Below are band gaps of 9 crystals of space group P3m1 that contain nitrogen. None of the values is measured. They were computed in Quantum ESPRESSO with BLYP. The geometries are PBEsol-relaxed. The mean atomic mass is not a calculated result. It follows from the formula.

| crystal | mean atomic mass (u) | band gap (eV) |
|---|---|---|
| TiRu2MoN4 | 50.2 | 0.000 |
| TiNb2MoN4 | 48.2 | 0.000 |
| Zr2TiMoN4 | 47.8 | 0.000 |
| Y3Al2InN6 | 43.3 | 1.515 |
| InAlN2 | 42.5 | 1.074 |
| TiV2MoN4 | 37.7 | 0.000 |
| Sc3Al2InN6 | 32.3 | 2.178 |
| GaAlN2 | 31.2 | 2.759 |
| ScAlN2 | 25.0 | 3.356 |

The mean atomic mass and the band gap tend to move in opposite directions. Crystals with a higher mean atomic mass mostly have a smaller band gap. Compare Y3Al2InN6 with TiV2MoN4. The mean atomic mass of Y3Al2InN6 is higher, at 43.3 u against 37.7 u. The band gap of Y3Al2InN6 is larger, at 1.515 eV against 0.000 eV. This breaks the trend.